**Computed densities of states near the Fermi level of some crystals of space group R3m**

Using VASP, the densities of states near the Fermi level of 8 crystals of space group R3m were calculated with PBEsol. The results are set out in the table below. The crystal structures had been relaxed beforehand with another method, LDA. The mean atomic mass needs no calculation of this kind, since it follows from the formula alone.

```
crystal   mean atomic mass (u)  DOS within 0.2 eV of the Fermi level (states/eV per atom)
Al4GeC2                   29.2                                                       0.26
ZrVSiN                    46.1                                                       0.63
Ge3C                      57.5                                                       0.16
Co2Ni2Cu                  59.8                                                       1.04
AlInSbN                   69.4                                                       0.25
In2SiS                    72.4                                                       0.18
Ge3Sn                     84.1                                                       0.06
Hg2TeS                   140.2                                                       0.07
```

No crystal in the table exceeds Co2Ni2Cu in density of states near the Fermi level, which reaches 1.04 states/eV per atom there, and none falls below Ge3Sn, at 0.06 states/eV per atom. By and large, the density of states near the Fermi level falls as the mean atomic mass rises in this table, so that a higher mean atomic mass usually means a lower density of states near the Fermi level. The tendency has exceptions. One is Co2Ni2Cu, which has a higher mean atomic mass than Al4GeC2 (59.8 u against 29.2 u) but a density of states near the Fermi level of 1.04 states/eV per atom, higher than the 0.26 states/eV per atom of Al4GeC2. Likewise, AlInSbN and Ge3C do not follow the pattern. The mean atomic mass of AlInSbN is higher than that of Ge3C (69.4 u and 57.5 u respectively), whereas its density of states near the Fermi level is higher (0.25 states/eV per atom against 0.16 states/eV per atom).